### Electron affinity and band gap, computed for films that contain nitrogen

Listed are 9 films that contain nitrogen. For each, electron affinity and band gap were calculated with HSE06@PBE, using GPAW 26.7.0. Structure relaxation was carried out with LDA prior to the calculations reported here.

| crystal | crystal structure | film | electron affinity (eV) | band gap (eV) |
|---|---|---|---|---|
| TaNO(001) | P2_1/c | 10.1 Å | 4.55 | 3.1 |
| GaInN2(11-20) | P3m1 | 8.3 Å | 4.29 | 1.8 |
| Al2Ga2In2As5N(11-20) | – | 8 Å, N at the surface | 3.90 | 1.6 |
| SiGeN2O(010) | Cc | 8.4 Å | 3.68 | 3.8 |
| Zr2SN2(11-20) | P6_3/mmc | 7.1 Å | 3.53 | 2.7 |
| Si15Sb2N18(0001) | – | 7 Å, Sb at the surface | 3.37 | 2.4 |
| Ga3AlN4(010) | Cm | 7.9 Å | 3.21 | 3.3 |
| AlN(10-10) | wurtzite | 16.1 Å | 2.47 | 4.1 |
| BN(11-20) | wurtzite | 7.7 Å | 2.02 | 5.4 |

The largest value of band gap belongs to BN(11-20) (5.4 eV), the smallest to Al2Ga2In2As5N(11-20) (1.6 eV). Crystals with a larger band gap tend to have a smaller electron affinity. One exception: band gap is 3.1 eV for TaNO(001) and 1.6 eV for Al2Ga2In2As5N(11-20), while electron affinity is 4.55 eV for TaNO(001) and 3.90 eV for Al2Ga2In2As5N(11-20), so the electron affinity of TaNO(001) is larger despite its larger band gap. The 3 crystals that contain gallium have a mean band gap of 2.2 eV. For the others, the mean is 3.6 eV.